We collect here the Debye temperature, bulk modulus, volume per atom and heat capacity at 300 K of 10 crystals that contain scandium. PET-OMAD-S calculations in UPET provide every value.

| crystal | structure | elastic Debye temperature (K) | bulk modulus (GPa) | volume per atom (Å³) | isobaric heat capacity at 300 K (J/(K·mol of atoms)) |
|---|---|---|---|---|---|
| Sc2GaN3 | P-3m1 | 672 | 206.5 | 10.6 | 19.64 |
| ScAlIn2N4 | R-3m | 598 | 199.5 | 11.1 | 20.21 |
| ScAlIr2 | P4/mmm | 380 | 200.0 | 14.7 | 22.99 |
| Sc4Ni3PdSb4 | P-43m | 356 | 104.8 | 19.0 | 23.76 |
| Sc4NiPd3Sb4 | P-43m | 319 | 103.3 | 20.2 | 23.95 |
| ScRh3 | Cu3Au type | 389 | 189.5 | 14.5 | 24.00 |
| YSc3Pt4Sb4 | P-43m | 287 | 118.1 | 21.5 | 24.10 |
| ScCu | CsCl type | 357 | 90.3 | 16.5 | 24.28 |
| ScInCu2 | Heusler | 328 | 101.2 | 15.7 | 24.53 |
| YSc3Ag4 | Im-3m | 258 | 80.0 | 20.3 | 24.83 |

Crystals with a higher heat capacity at 300 K tend to have a lower bulk modulus. Compare ScRh3 with Sc4Ni3PdSb4: the heat capacity at 300 K of ScRh3, 24.00 J/(K·mol of atoms), exceeds that of Sc4Ni3PdSb4, 23.76 J/(K·mol of atoms), yet the bulk modulus of ScRh3, 189.5 GPa, is higher than the 104.8 GPa of Sc4Ni3PdSb4. Another pair runs against the tendency. Although YSc3Pt4Sb4 shows the higher heat capacity at 300 K (24.10 J/(K·mol of atoms), compared with 23.95 J/(K·mol of atoms) for Sc4NiPd3Sb4), its bulk modulus of 118.1 GPa is higher than that of Sc4NiPd3Sb4 (103.3 GPa). The bulk modulus ranges from 80.0 GPa for YSc3Ag4 to 206.5 GPa for Sc2GaN3. Sc4NiPd3Sb4 and ScRh3 have nearly the same heat capacity at 300 K, 23.95 J/(K·mol of atoms) and 24.00 J/(K·mol of atoms), but their bulk modulus differs clearly: 103.3 GPa against 189.5 GPa.